The table lists 12 crystals of space group Amm2. For each, it gives the formation energy and effective hole mass. The values were calculated with LDA in CP2K 2026.2.

\begin{tabular}{lrr}
\hline
crystal & formation energy (eV/atom) & hole mass (mₑ) \\
\hline
ZrTiPb2O6 & -2.6498 & 0.5 \\
MgZn2CdO4 & -1.7212 & 0.5 \\
ZnSn3O4 & -1.3250 & 0.7 \\
Mg3ZnTeS3 & -1.1349 & 0.3 \\
Mg4Te2SeS & -1.0231 & 0.4 \\
Mg2Zn2TeS3 & -0.9731 & 0.4 \\
Al2GaB3N6 & -0.5511 & 0.9 \\
Al4As3P & -0.5286 & 0.3 \\
AlGa3P4 & -0.4788 & 0.2 \\
Ga8As5P3 & -0.3610 & 0.1 \\
AlGaIn2AsP3 & -0.3322 & 0.2 \\
AlB5P3N3 & -0.2452 & 0.2 \\
\hline
\end{tabular}

A higher formation energy generally went with a smaller effective hole mass. This was a tendency, not a strict rule. An exception appeared with Al2GaB3N6. Its formation energy of -0.5511 eV/atom exceeded the -1.1349 eV/atom of Mg3ZnTeS3. Its effective hole mass of 0.9 mₑ was nonetheless larger than that of Mg3ZnTeS3, which was 0.3 mₑ. Likewise, AlB5P3N3 did not follow the pattern when set against Ga8As5P3. Its formation energy was higher: -0.2452 eV/atom compared with -0.3610 eV/atom. Its effective hole mass was nevertheless larger: 0.2 mₑ compared with 0.1 mₑ.